Calculated mean nearest-neighbour distance, band gap and effective hole mass for crystals of three elements

I calculated the mean nearest-neighbour distance, band gap and effective hole mass for 6 crystals of three elements with PBE+D3(BJ), using VASP 6.6.1, and put the results in the table below. Mean atomic mass is just worked out from the formula, so it isn't a computed result like the other columns.

| crystal | mean nearest-neighbour distance (Å) | band gap (eV) | mean atomic mass (u) | hole mass (mₑ) |
|---|---|---|---|---|
| NbSbF8 (Cmmm) | 1.954 | 1.9 | 36.67 | 1.709 |
| Ir2Br5Cl (Amm2) | 2.459 | 1.2 | 102.43 | 2.836 |
| Sn3Se2S4 (P3m1) | 2.622 | 0.8 | 71.37 | 0.679 |
| Mo4Se7S (P3m1) | 2.507 | 0.6 | 80.72 | 1.073 |
| Mo4Te3S5 (Cm) | 2.474 | 0.5 | 77.24 | 1.116 |
| GaInS3 (R3c) | 2.416 | 0.4 | 56.14 | 0.636 |

The largest band gap here belongs to NbSbF8, at 1.9 eV. The smallest band gap belongs to GaInS3, at 0.4 eV. There is a general tendency for the band gap to be larger where the effective hole mass is larger, with some exceptions. Mo4Te3S5 doesn't fit that tendency. Its effective hole mass is larger than that of Sn3Se2S4 (1.116 mₑ against 0.679 mₑ), yet its band gap is smaller (0.5 eV against 0.8 eV).